Listed below are 17 crystals that contain vanadium with their Young's modulus and Debye temperature. All values were computed with MACE-MPA-0 using MACE.

```
crystal            Young's modulus (GPa)  elastic Debye temperature (K)
V4CN3 (Cmmm)                       277.0                            666
ZrHf2VO8 (Pmm2)                     64.2                            285
Hf2VIrO8 (Cmm2)                    213.6                            449
NbVC2 (P4/mmm)                     442.7                            775
V12GaSi3 (Fm-3)                    179.7                            475
Ta3Nb4VC6N2 (Cm)                   230.2                            438
V3Mo (Cmcm)                        113.7                            327
Ti7VC4 (R3m)                       158.9                            514
VWAs2 (P-3m1)                      298.7                            452
Hf2NbVO8 (C222)                    106.2                            346
ZrHf2VN4 (Cmmm)                    306.6                            505
V7Ru (Im-3m)                       176.9                            428
LuV2BiO8 (I-4)                     139.5                            399
VPt3 (Cu3Au type)                  302.9                            347
LuVIn (Fmm2)                        70.9                            211
VGeO4 (Cmmm)                       197.6                            587
V12Ga3Si (Fm-3)                    102.3                            337
```

The Debye temperature is highest for NbVC2 and lowest for LuVIn, at 775 K and 211 K respectively. Crystals with a higher Debye temperature tend to have a higher Young's modulus. A deviation: Ti7VC4 has Debye temperature 514 K and Young's modulus 158.9 GPa, while VPt3 has Debye temperature 347 K and Young's modulus 302.9 GPa. Although the Debye temperature of Ti7VC4 is higher, its Young's modulus is lower. Hf2NbVO8 (Debye temperature 346 K) and VPt3 (Debye temperature 347 K) are nearly equal in Debye temperature but not in Young's modulus, which is 106.2 GPa for Hf2NbVO8 and 302.9 GPa for VPt3. For the 4 members that contain carbon, the mean Debye temperature is 598 K. For all other members it is 396 K.

Calculations of this kind do not show whether all of these crystals can be made. Some of them exist only on paper.